Elastic constant C13 and density of crystals that contain nitrogen

Calculated elastic constant C13 and density for 11 crystals that contain nitrogen (PBEsol, VASP). Mean atomic masses were taken from the formulae and are not outputs of the runs.

```
crystal	mean atomic mass (u)	C13 (GPa)	density (g/cm³)
Hf3CN2 (P-3m1)	95.9	167.9	13.69
ZrTaN2 (P-3m1)	75.0	160.7	10.95
Sc2GaInN4 (P4/mmm)	41.3	130.8	6.09
GaBN2 (P3m1)	27.1	108.2	5.27
ScAl2InN4 (R-3m)	33.7	94.0	5.55
Y2Sc3N5 (I4/mmm)	38.3	91.9	5.07
Ga3P2N (I-4m2)	47.5	77.2	4.69
CdCN2 (I-42d)	38.1	65.3	3.78
AlIn5As3N3 (P3m1)	72.3	52.4	5.88
NaN3 (R-3m)	16.3	20.4	1.85
CsYCdN2 (P-4m2)	72.4	11.9	5.02
```

Where the density is higher, the elastic constant C13 tends to be higher as well. The trend fails for AlIn5As3N3 and Y2Sc3N5. Although the density of AlIn5As3N3 is higher (5.88 g/cm³, against 5.07 g/cm³), its elastic constant C13 is lower, at 52.4 GPa against 91.9 GPa.

The same happens with CsYCdN2 against CdCN2. CsYCdN2 shows the higher density, 5.02 g/cm³ to 3.78 g/cm³, while its elastic constant C13 of 11.9 GPa is lower than the 65.3 GPa of CdCN2. Similar density, different elastic constant C13: Y2Sc3N5 has 5.07 g/cm³ and 91.9 GPa, CsYCdN2 has 5.02 g/cm³ and 11.9 GPa. Of all entries, Hf3CN2 shows the highest elastic constant C13 (167.9 GPa) and CsYCdN2 the lowest (11.9 GPa).